**Volume per atom, density, lattice parameter b and lattice parameter c, crystals of space group Imma that contain zinc**

6 crystals of space group Imma that contain zinc with their volume per atom, density, lattice parameter b and lattice parameter c, calculated with PBE in GPAW 26.7.0.

| crystal | volume per atom (Å³) | density (g/cm³) | b (Å) | c (Å) |
|---|---|---|---|---|
| BaZn2 | 28.52 | 5.2 | 7.7640 | 9.6734 |
| MgZnGeO4 | 10.62 | 5.1 | 5.9794 | 8.4060 |
| Mn2ZnO4 | 10.90 | 5.2 | 5.9717 | 8.7124 |
| MgZnSiO4 | 9.89 | 4.4 | 5.8504 | 8.2038 |
| ZnCuAu | 16.27 | 11.1 | 5.7227 | 7.0698 |
| ZrVZn | 16.82 | 6.8 | 5.3964 | 7.6559 |

Lattice parameter b ranges from 5.3964 Å for ZrVZn to 7.7640 Å for BaZn2. Lattice parameter b and lattice parameter c tend to rise together in this table. Against the trend, MgZnGeO4 has a larger lattice parameter b than Mn2ZnO4, 5.9794 Å against 5.9717 Å, while its lattice parameter c of 8.4060 Å is smaller than the 8.7124 Å of Mn2ZnO4.